### Crystals that contain silicon: density, formation energy and volume per atom

The table below lists density, formation energy and volume per atom for 17 crystals that contain silicon, all calculated at the PBE level with VASP 6.6.1.

| crystal | structure | density (g/cm³) | formation energy (eV/atom) | volume per atom (Å³) |
|---|---|---|---|---|
| ZrHf2SiO8 | Pmm2 | 7.69 | -2.98 | 10.88 |
| ZrHfSi2 | P4/mmm | 6.97 | -0.63 | 19.41 |
| Pt2SiGe | P2_1/m | 12.61 | -0.57 | 16.16 |
| Ti3Co2Ni2Si5 | Pmm2 | 5.08 | -0.56 | 14.14 |
| CoNiSi4 | R-3m | 4.90 | -0.44 | 12.99 |
| Co2NiPdSi3Ge | Pm | 7.00 | -0.44 | 13.04 |
| Pt2Si | P6_3/mmc | 15.22 | -0.44 | 15.21 |
| NiIrRuSi6 | P3m1 | 6.50 | -0.38 | 14.78 |
| HfSi2SnSe8 | Pmmm | 5.45 | -0.32 | 25.01 |
| CaLi4CdSi2 | R-3m | 2.85 | -0.21 | 17.21 |
| Si6GeC5 | P31m | 3.49 | 0.00 | 11.94 |
| Mg4SiGe3 | Amm2 | 3.66 | 0.01 | 19.44 |
| Si11Sn5 | Pm | 3.79 | 0.17 | 24.69 |
| TaSi3SnC3 | Pmm2 | 5.86 | 0.29 | 14.88 |
| Si11C5 | Pm | 2.66 | 0.50 | 14.41 |
| SiSnC | Pm | 4.87 | 0.61 | 18.05 |
| SiC3 | C2 | 3.45 | 0.89 | 7.73 |

With some exceptions, the crystals whose density is higher show a lower formation energy. For SiSnC and CaLi4CdSi2, things go the other way: SiSnC leads in density with 4.87 g/cm³ against 2.85 g/cm³, but its formation energy is higher, at 0.61 eV/atom compared with -0.21 eV/atom.

Whether each of these crystals can actually be made is not shown by such calculations. Some of them exist only on paper.